Each row is one of 11 germanium-doped crystals, with its maximum gap near the Fermi level, substitution energy and change in volume per atom as calculated with PBEsol in the unnamed code.

| crystal | crystal structure | defect | max. gap near the Fermi level (eV) | substitution energy (eV) | change in volume (%) |
|---|---|---|---|---|---|
| Zn2GaNO2 | Cmc2_1 | Ge-doped, cell of 36 atoms | 1.00 | 1.101 | 0.8 |
| Cs2SiF6 | Fm-3m | Ge-doped, cell of 36 atoms | 6.62 | 3.634 | 0.8 |
| MgCu2SiS4 | Pmn2_1 | Ge-doped, cell of 32 atoms | 1.37 | 0.932 | 0.9 |
| CdCu2SiS4 | Pmn2_1 | Ge-doped, cell of 32 atoms | 0.88 | 0.906 | 0.9 |
| YGaO3 | Pnma | Ge-doped, cell of 40 atoms | 3.38 | 2.542 | 1.3 |
| MgAl2O4 | spinel | Ge-doped, cell of 56 atoms | 3.52 | 5.768 | 1.4 |
| CaLi2SiO4 | I-42m | Ge-doped, cell of 32 atoms | 4.92 | 3.551 | 1.5 |
| SrSiO3 | cubic perovskite | Ge-doped, cell of 40 atoms | 2.37 | 2.916 | 1.6 |
| LaGaO3 | R-3c | Ge-doped, cell of 30 atoms | 2.62 | 2.289 | 1.6 |
| ZnS | zinc blende | Ge-doped, cell of 32 atoms | 1.27 | 2.245 | 2.3 |
| ZrO2 | P2_1/c | Ge-doped, cell of 24 atoms | 1.74 | 9.182 | 3.2 |

If we look down the substitution energy column, Ge-doped ZrO2 has the highest substitution energy, 9.182 eV, while Ge-doped CdCu2SiS4 has the lowest substitution energy, 0.906 eV. On the whole, maximum gap near the Fermi level and substitution energy go up together, in the sense that crystals whose maximum gap near the Fermi level is larger mostly have a higher substitution energy. Take Ge-doped YGaO3 and Ge-doped ZrO2, though. The maximum gap near the Fermi level of Ge-doped YGaO3 is larger, 3.38 eV to 1.74 eV, but its substitution energy, at 2.542 eV, is lower than the 9.182 eV of Ge-doped ZrO2. If we take just the 3 crystals that contain sulfur, their substitution energy averages 1.361 eV, against 3.873 eV for the other crystals. The defects are neutral, and their energies are for atoms exchanged with the pure elements.